The table covers 15 crystals that contain silicon. For each one it lists the volume per atom, Grüneisen parameter and maximum zone-centre phonon frequency without LO shift, as calculated in UPET with PET-OMAD-S.

| crystal | volume per atom (Å³) | Grüneisen parameter at 300 K | max. phonon at Γ, no LO shift (cm⁻¹) |
|---|---|---|---|
| Si7C (Amm2) | 17.240 | 0.161 | 635.2 |
| Si7Ge (P-43m) | 20.316 | 0.378 | 494.5 |
| Si7Ge (P3m1) | 20.310 | 0.396 | 493.0 |
| SiGe (Pmma) | 21.237 | 0.495 | 476.8 |
| SnSiO4 (I4_1/amd) | 10.672 | 0.971 | 977.3 |
| YCo2Si2 (I4/mmm) | 14.191 | 1.448 | 415.0 |
| HfSi2 (Cmcm) | 15.909 | 1.494 | 438.3 |
| TiSi (Cmcm) | 14.527 | 1.524 | 456.1 |
| VSi2 (P6_222) | 12.447 | 1.534 | 422.9 |
| LaAlSi (I4_1md) | 22.251 | 1.625 | 411.6 |
| ZrNiSi (Pnma) | 14.589 | 1.625 | 400.5 |
| TiSi2 (Fddd) | 13.787 | 1.631 | 425.9 |
| CoSi (P2_13) | 10.537 | 1.791 | 435.2 |
| W3Si (Pm-3n) | 14.724 | 1.810 | 323.2 |
| WSi2 (P6_222) | 13.325 | 1.815 | 408.0 |

Here maximum zone-centre phonon frequency without LO shift and Grüneisen parameter tend to go in opposite directions: where the maximum zone-centre phonon frequency without LO shift is higher, the Grüneisen parameter is mostly smaller. A counterexample is CoSi, which has a higher maximum zone-centre phonon frequency without LO shift than YCo2Si2 (435.2 cm⁻¹ against 415.0 cm⁻¹) and still a Grüneisen parameter that is larger (1.791 against 1.448). Here is a further case. Compare SnSiO4, whose maximum zone-centre phonon frequency without LO shift is 977.3 cm⁻¹, with Si7Ge (P-43m), whose maximum zone-centre phonon frequency without LO shift is 494.5 cm⁻¹. Although SnSiO4 has the higher maximum zone-centre phonon frequency without LO shift, its Grüneisen parameter of 0.971 is larger than the 0.378 found for Si7Ge (P-43m). The Grüneisen parameter runs from 0.161 for Si7C up to 1.815 for WSi2.